Each row holds one of 6 sheets that contain sulfur, together with its work function and density of states near the Fermi level. The values come from optB88-vdW calculations run in SIESTA. The geometries come from an earlier relaxation with PBE+D3(BJ).

| crystal | form | work function (eV) | DOS within 0.2 eV of the Fermi level (states/eV per atom) |
|---|---|---|---|
| TaS2 | single layer | 6.171 | 0.8 |
| TiSnSe2S2 | single layer | 6.060 | 0.2 |
| VWS4 | 2 layers | 5.993 | 0.5 |
| Nb2CS2 | 2 layers | 5.757 | 0.3 |
| TaNbS4 | 2 layers | 5.485 | 0.5 |
| ReSeS | 2 layers | 4.451 | 0.7 |

As far as this table goes, work function does not follow density of states near the Fermi level in any clear way. Of all entries, TaS2 has the highest density of states near the Fermi level (0.8 states/eV per atom) and TiSnSe2S2 the lowest (0.2 states/eV per atom).